# Crystals of space group P2 that contain silicon: calculated lattice parameter a and density of states near the Fermi level

The table gives the lattice parameter a and density of states near the Fermi level calculated for 12 crystals of space group P2 that contain silicon. The calculations were performed with GPAW 26.7.0 at the PBEsol level.

\begin{tabular}{lrr}
\hline
crystal & a (Å) & DOS within 0.2 eV of the Fermi level (states/eV per atom) \\
\hline
HfTaVSi6 & 4.72 & 0.3 \\
Si4GeSn3 & 5.85 & 0.0 \\
HfTiTaSi6 & 4.78 & 0.3 \\
ZrTiMoSi6 & 4.76 & 0.3 \\
TiTaVSi6 & 4.66 & 0.3 \\
HfTaMoSi6 & 4.76 & 0.3 \\
HfTaNbSi6 & 4.81 & 0.2 \\
TiNbMoSi6 & 4.70 & 0.3 \\
ZrHfMoSi6 & 4.81 & 0.3 \\
ZrVMoSi6 & 4.70 & 0.4 \\
TaNbMoSi6 & 4.70 & 0.3 \\
ZrTiWSi6 & 4.75 & 0.3 \\
\hline
\end{tabular}

Crystals with a larger lattice parameter a tend to have a lower density of states near the Fermi level. A deviation is observed for ZrVMoSi6 compared with TiTaVSi6. Its lattice parameter a is larger (4.70 Å against 4.66 Å), but its density of states near the Fermi level (0.4 states/eV per atom) is higher than that of TiTaVSi6 (0.3 states/eV per atom). The largest lattice parameter a in the table is found for Si4GeSn3 (5.85 Å), and the smallest for TiTaVSi6 (4.66 Å).

It should be kept in mind that such calculations give no indication of whether every one of these crystals can be synthesized. Some are known only on paper.